### Calculated mean nearest-neighbour distance, density and formation energy for crystals that contain nitrogen

The table covers 8 crystals that contain nitrogen. Its columns give the mean nearest-neighbour distance, density and formation energy, computed with WC in SIESTA. Unlike the other values, the mean atomic mass is simply worked out from the formula.

| crystal | structure | mean atomic mass (u) | mean nearest-neighbour distance (Å) | density (g/cm³) | formation energy (eV/atom) |
|---|---|---|---|---|---|
| TiSiN2O | Cc | 24 | 1.7188 | 2.8 | −1.8727 |
| Mg3VN3 | Cmcm | 24 | 1.9632 | 3.3 | −1.1289 |
| Sc5AlN6 | P-6m2 | 28 | 2.1058 | 3.6 | −2.0716 |
| GaN | wurtzite | 42 | 1.9556 | 6.0 | −0.7678 |
| MgHfN2 | I4_1/amd | 58 | 2.1928 | 8.6 | −1.8232 |
| Zr2Hf2TiN5 | R-3m | 66 | 2.2262 | 9.7 | −2.1719 |
| ZrHfN2 | C2/m | 74 | 2.2560 | 10.5 | −2.1581 |
| ZrWN | P3m1 | 96 | 2.1650 | 11.6 | −0.8960 |

Compare the density with the mean atomic mass. In most cases the crystal whose density is higher also has the higher mean atomic mass.